**Table of distance to the site's neighbours and density of states near the Fermi level for point defects in crystals that contain tantalum**

Here is what I got for 12 point defects in crystals that contain tantalum. The table lists their distance to the site's neighbours and density of states near the Fermi level, all calculated with PBEsol in VASP.

```
crystal     crystal structure                      defect  mean distance to neighbours (Å)  DOS within 0.4 eV of the Fermi level (states/eV per atom)
TaWN2                    Pmm2                     12.5% O                            2.267                                                       0.40
Ti2TaAlC2              P6_3mc                      25% Nb                            2.134                                                       0.33
TiTaNbC3                 P3m1                     8.33% P                            2.368                                                       0.34
TaAl3                    Cmmm  Nb-doped, cell of 36 atoms                            2.841                                                       0.49
TiTa2NbCo8               P3m1                    4.17% Al                            2.382                                                       1.38
TaNb2N3                  Amm2  Hf-doped, cell of 30 atoms                            2.240                                                       0.23
TaSi2                  P6_222  Ga-doped, cell of 27 atoms                            2.853                                                       0.30
Ta4Nb2N3                 C2/m                      25% Sb                            2.571                                                       0.35
TiTaC2                   R-3m   W-doped, cell of 28 atoms                            2.175                                                       0.30
Ti2Ta2NbC5                R3m                       20% B                            2.255                                                       0.30
Ta5Si3               P6_3/mcm  Nb-doped, cell of 32 atoms                            2.628                                                       0.62
TaNbAl6                P4/mmm  Ti-doped, cell of 32 atoms                            2.804                                                       0.20
```

I can't see any clear relation between the distance to the site's neighbours and the density of states near the Fermi level in this table. The distance to the site's neighbours ranges from 2.134 Å for Ti2TaAlC2 with 25% Nb up to 2.853 Å for Ga-doped TaSi2.